Included here are 10 crystals of four elements, each with its basal-plane lattice thermal conductivity at 300 K and elastic constant C11. The calculations were carried out in the unnamed plane-wave code at the PBEsol level.

\begin{tabular}{lrr}
\hline
crystal & basal-plane lattice thermal conductivity at 300 K (W/(m K)) & C11 (GPa) \\
\hline
ZnCd5Te4Se2 (P3m1) & 4 & 65.7 \\
SnPb3Te2Se2 (R3m) & 1 & 86.8 \\
Cd5HgTe4Se2 (P3m1) & 2 & 62.7 \\
Ga4In2Sb3As3 (P3m1) & 15 & 98.9 \\
Al3SbAsP (P3m1) & 31 & 122.3 \\
MgCd4Te3Se2 (R3m) & 4 & 66.1 \\
Cd6Te3Se2S (P3m1) & 3 & 65.2 \\
Zn5Te2Se2S (R3m) & 10 & 100.9 \\
Al3In2As2P3 (R3m) & 24 & 127.8 \\
Zn3CdSeS3 (R3m) & 12 & 114.7 \\
\hline
\end{tabular}

The highest elastic constant C11 in the table belongs to Al3In2As2P3 (127.8 GPa), and the lowest to Cd5HgTe4Se2 (62.7 GPa). Sorting the table by basal-plane lattice thermal conductivity at 300 K shows that the elastic constant C11 is mostly higher where the basal-plane lattice thermal conductivity at 300 K is higher, though not in every case. One counter-example is ZnCd5Te4Se2, whose basal-plane lattice thermal conductivity at 300 K of 4 W/(m K) is higher than the 1 W/(m K) of SnPb3Te2Se2. Even so, its elastic constant C11 is lower, at 65.7 GPa compared with 86.8 GPa. The 6 crystals that contain tellurium have a mean elastic constant C11 of 74.6 GPa. For the remaining entries the mean is 115.9 GPa.